### Calculated band gaps across crystals of space group I-4

For 9 crystals of space group I-4, we calculated band gaps with PBEsol as implemented in Quantum ESPRESSO, and the results are collected below. The mean atomic mass in the table is not a calculated result: it follows directly from the chemical formula. Band gaps calculated with PBEsol are usually smaller than measured ones.

```
crystal     mean atomic mass (u)  band gap (eV)
CaMgW2O8                    46.7          3.483
ZrTiGe2O8                   34.4          2.708
HfZnCu2S4                   62.4          1.298
AlGaHgTe4                  115.4          1.082
SnC5N8                      20.8          1.030
ZnCd2HgTe4                 125.1          0.358
LiFePO4                     22.5          0.194
MgZnPb2Sb4                 123.9          0.000
Li4VO4                      15.9          0.000
```

In this table, the mean atomic mass and the band gap show no clear relation to each other.